**Films with (10-10) faces: surface energy, density of states near the Fermi level, work function and mean nearest-neighbour distance**

Below are surface energy, density of states near the Fermi level, work function and mean nearest-neighbour distance of 6 films with (10-10) faces. All values were calculated in CP2K with PBEsol.

| crystal | crystal structure | film | surface energy (J/m²) | DOS within 0.2 eV of the Fermi level (states/eV per atom) | work function (eV) | mean nearest-neighbour distance (Å) |
|---|---|---|---|---|---|---|
| VP(10-10) | NiAs type | 5.3 Å | 1.9 | 1.0 | 5.09 | 2.336 |
| WB2(10-10) | P6_3/mmc | 5.0 Å | 3.2 | 0.5 | 4.78 | 1.808 |
| NiAs(10-10) | NiAs type | 12.7 Å | 1.0 | 0.6 | 4.76 | 2.398 |
| RhPb(10-10) | P6/mmm | 11.4 Å | 1.2 | 0.6 | 4.21 | 2.769 |
| Nb2CN(10-10) | P-3m1 | 10.4 Å | 2.7 | 0.4 | 3.55 | 2.167 |
| NbN(10-10) | NiAs type | 7.7 Å | 2.6 | 0.5 | 3.55 | 2.150 |

On the whole, the density of states near the Fermi level is lower where the surface energy is higher. VP(10-10) is an exception: its surface energy is higher than that of NiAs(10-10) (1.9 J/m² against 1.0 J/m²), yet its density of states near the Fermi level is higher (1.0 states/eV per atom against 0.6 states/eV per atom). At 1.0 states/eV per atom, the density of states near the Fermi level of VP(10-10) is the highest density of states near the Fermi level in the table. At 0.4 states/eV per atom, that of Nb2CN(10-10) is the lowest density of states near the Fermi level.